Using r2SCAN in VASP 6.6.1, density of states near the Fermi level, mean nearest-neighbour distance and formation energy were calculated for 6 crystals that contain tungsten, and the table gives the results. Unlike the other columns, the mean atomic mass comes from the formula, not from the calculations.

| crystal | structure | DOS within 0.2 eV of the Fermi level (states/eV per atom) | mean nearest-neighbour distance (Å) | mean atomic mass (u) | formation energy (eV/atom) |
|---|---|---|---|---|---|
| ZrTiWC2 | R3m | 0.296 | 2.166 | 69.4 | -0.685 |
| Sr2PdWO6 | Fm-3m | 0.304 | 2.129 | 56.1 | -2.329 |
| TaVWN3 | Amm2 | 0.414 | 2.151 | 76.3 | -0.970 |
| RuW3N4 | P3m1 | 0.591 | 1.997 | 88.6 | -0.027 |
| AgW3 | Immm | 0.620 | 2.688 | 164.8 | 0.606 |
| WN | rock salt | 0.647 | 2.171 | 98.9 | 0.305 |

AgW3 shows the largest mean nearest-neighbour distance here (2.688 Å), RuW3N4 the smallest (1.997 Å). Crystals with a larger mean nearest-neighbour distance mostly have a higher formation energy as well, though not without exceptions. Compare TaVWN3 with RuW3N4: TaVWN3 has the larger mean nearest-neighbour distance, 2.151 Å against 1.997 Å, and still its formation energy (-0.970 eV/atom) is lower than that of RuW3N4 (-0.027 eV/atom).

As with any calculation of this kind, there is no indication of whether all these crystals can be made. Some exist only on paper.